**Calculated mean nearest-neighbour distance and density for crystals that contain sulfur**

Below you'll find mean nearest-neighbour distance and density of 11 crystals that contain sulfur, as calculated with LDA in GPAW 26.7.0.

| crystal | structure | mean nearest-neighbour distance (Å) | density (g/cm³) |
|---|---|---|---|
| MgSc2S4 | spinel | 2.447 | 2.80 |
| VCu3Se3S | R3m | 2.257 | 5.41 |
| Mg2Zn2SeS3 | P3m1 | 2.338 | 3.52 |
| InS | I4/mcm | 2.657 | 5.31 |
| Ba2LaSbS6 | Fm-3m | 2.688 | 4.56 |
| ZnCd2Te2S | Imm2 | 2.559 | 5.84 |
| Ti2Se3S | P3m1 | 2.469 | 5.28 |
| NbIrS | Pmn2_1 | 2.391 | 10.10 |
| Sn2SeS | R-3m | 2.874 | 5.97 |
| BaFe2S4 | I4/m | 2.246 | 4.78 |
| NbAg3Te3S | R3m | 2.497 | 6.16 |

No clear trend links density to mean nearest-neighbour distance in this set. NbIrS has the highest density here (10.10 g/cm³), and MgSc2S4 the lowest (2.80 g/cm³).